Here we consider 10 crystals that contain copper and report their mean nearest-neighbour distance, density of states near the Fermi level and Fermi velocity, which were calculated at the PBEsol level with VASP 6.6.1. The mean atomic mass is not a result of the calculations but follows directly from the chemical formula.

| crystal | structure | mean atomic mass (u) | mean nearest-neighbour distance (Å) | DOS within 0.2 eV of the Fermi level (states/eV per atom) | mean Fermi velocity (×10⁵ m/s) |
|---|---|---|---|---|---|
| NiCu2Ag | P-3m1 | 73.4 | 2.5082 | 0.53 | 5.4 |
| AlCu3 | I4/mmm | 54.4 | 2.5523 | 0.32 | 9.6 |
| Cu3Sn | I4/mmm | 77.3 | 2.6853 | 0.24 | 9.8 |
| Cu3Au | P-6m2 | 96.9 | 2.5494 | 0.32 | 10.3 |
| CuRuMo2 | P4mm | 89.1 | 2.6144 | 1.01 | 2.6 |
| Co2NiCu | Cmmm | 60.0 | 2.4272 | 1.18 | 2.6 |
| CuRh | P3m1 | 83.2 | 2.5643 | 1.04 | 3.4 |
| CuSiC | half-Heusler | 34.5 | 2.2509 | 0.49 | 6.3 |
| AlCu3 | Fm-3m | 54.4 | 2.4999 | 0.26 | 11.9 |
| Cu3Ru | P4/mmm | 72.9 | 2.5318 | 0.80 | 4.3 |

On the whole, the mean atomic mass is higher where the mean nearest-neighbour distance is larger, although the trend is not strict. An example of an exception is provided by AlCu3 (I4/mmm) and NiCu2Ag. The mean nearest-neighbour distance is larger for AlCu3 (I4/mmm) (2.5523 Å) than for NiCu2Ag (2.5082 Å), but the mean atomic mass is lower for AlCu3 (I4/mmm), at 54.4 u against 73.4 u. The crystals AlCu3 (I4/mmm) and CuRh have nearly the same mean nearest-neighbour distance, 2.5523 Å and 2.5643 Å, yet their mean atomic masses differ clearly, at 54.4 u and 83.2 u.